# Calculated mean nearest-neighbour distance and minimum direct gap of crystals of space group Pmn2_1

For 13 crystals of space group Pmn2_1, the mean nearest-neighbour distance and minimum direct gap were calculated with PBEsol, using CP2K 2026.2, and are collected in the following table.

```
crystal    mean nearest-neighbour distance (Å)  minimum direct gap (eV)
Cd2TeSe                                  2.694                      0.2
In2SeS                                   2.594                      1.2
Cd2SeS                                   2.558                      0.6
AlSbAs2                                  2.532                      0.7
Al2AsP                                   2.402                      1.6
Ga2AsP                                   2.385                      0.7
Al2SeS                                   2.381                      1.8
Ba2CdHgO4                                2.357                      0.6
HfGeO4                                   1.953                      1.8
HfTiO4                                   1.880                      3.5
SnSiO4                                   1.871                      1.8
TiSiO4                                   1.828                      1.6
CdSO4                                    1.617                      3.4
```

The minimum direct gap ranges from 0.2 eV for Cd2TeSe to 3.5 eV for HfTiO4. The minimum direct gap and the mean nearest-neighbour distance broadly run in opposite directions: the crystals with a larger minimum direct gap mostly have a smaller mean nearest-neighbour distance. Against this tendency, In2SeS has a larger minimum direct gap than Ba2CdHgO4 (1.2 eV against 0.6 eV) and still a larger mean nearest-neighbour distance (2.594 Å against 2.357 Å). The mean minimum direct gap is 2.1 eV among the 6 crystals that contain oxygen and 1.0 eV among the others.